### Shear modulus, transverse speed of sound and formation energy in crystals that contain gold

The following table contains the shear modulus, transverse speed of sound and formation energy of 6 crystals that contain gold. None of the values are measured. They were obtained from calculations with PET-OMat-S in UPET.

```
crystal              shear modulus (GPa)  transverse speed of sound (km/s)  formation energy (eV/atom)
Zr10CuAuSn6 (P-31m)                 60.9                               2.8                      -0.585
Al3InCu2Au2Te8 (C2)                 18.6                               1.8                      -0.302
CoAu3Sn4 (P2/m)                     22.2                               1.4                      -0.144
InNiAu2 (Pmmm)                      28.6                               1.4                      -0.089
AlInAuAs3 (Cm)                       8.3                               1.2                      -0.096
InAgAu2Sn4 (P2/m)                    6.7                               0.9                      -0.059
```

A higher transverse speed of sound usually goes together with a lower formation energy in this table. Not every pair follows this rule. With 1.4 km/s against 1.2 km/s, InNiAu2 has a higher transverse speed of sound than AlInAuAs3, but its formation energy is higher: -0.089 eV/atom compared with -0.096 eV/atom. Of all the entries, Zr10CuAuSn6 shows the lowest formation energy and InAgAu2Sn4 the highest, with values of -0.585 eV/atom and -0.059 eV/atom respectively.